In a series of VASP calculations with PBEsol, the maximum atomic spin moment and mean nearest-neighbour distance were determined for 8 films with (110) faces that contain zinc, and the table summarizes the outcome.

| crystal | crystal structure | film | max. spin moment of an atom (μB) | mean nearest-neighbour distance (Å) |
|---|---|---|---|---|
| Ho2ZnPd(110) | P4/mmm | 5.0 Å | 3.47 | 2.835 |
| Ti6Zn2HgSn3(110) | – | 7 Å, Zn at the surface | 0.62 | 2.783 |
| EuZn3(110) | Fm-3m | 4.7 Å | 6.67 | 2.679 |
| Mn2ZnAl(110) | P4/mmm | 5.8 Å | 3.09 | 2.558 |
| MnZn(110) | CsCl type | 10.4 Å | 3.36 | 2.543 |
| TiZnFe2Sb2(110) | – | 8 Å, Zn at the surface | 1.16 | 2.398 |
| ZnFeNi2(110) | Pmmm | 4.1 Å | 2.92 | 2.357 |
| Zn2FeO3(110) | – | 9 Å, Fe at the surface | 3.48 | 2.069 |

Within the table, EuZn3(110) has the largest maximum atomic spin moment, at 6.67 μB, while Ti6Zn2HgSn3(110) has the smallest, at 0.62 μB. No evident connection between the maximum atomic spin moment and the mean nearest-neighbour distance can be read from the table.